# Crystals of space group R-3m: elastic constant C33, minimum optical phonon frequency, mean nearest-neighbour distance and Debye temperature

We report here the elastic constant C33, minimum optical phonon frequency, mean nearest-neighbour distance and Debye temperature of 9 crystals of space group R-3m, as calculated at the PET-OMAD-S level in UPET.

```
crystal,C33 (GPa),min. optical phonon at Γ (cm⁻¹),mean nearest-neighbour distance (Å),elastic Debye temperature (K)
TlBiTe2,38.9,48.6,3.1837,150
TlBiSe2,48.7,44.8,3.0078,165
TlBiS2,57.9,42.2,2.9026,189
Sr2Zn4InTl,63.8,51.6,3.0384,178
AlAuTe2,100.9,51.1,2.8524,199
LiMoS2,128.0,214.6,2.4588,402
Ta2Nb3As5,189.1,-42.4,2.5747,284
LiGaO2,218.4,205.1,2.0364,615
ZnSiN2,523.8,93.7,1.9844,736
```

At 736 K, the Debye temperature of ZnSiN2 is the highest in the set. The lowest value, 150 K, belongs to TlBiTe2. The mean nearest-neighbour distance broadly decreases as the Debye temperature increases across the table. Sr2Zn4InTl and TlBiSe2 depart from this pattern: with 178 K against 165 K, Sr2Zn4InTl has the higher Debye temperature, yet its mean nearest-neighbour distance of 3.0384 Å is larger than the 3.0078 Å found for TlBiSe2. Where a phonon frequency appears as negative in the table, it corresponds to an imaginary frequency. Such modes imply that the structure, as given, is not stable.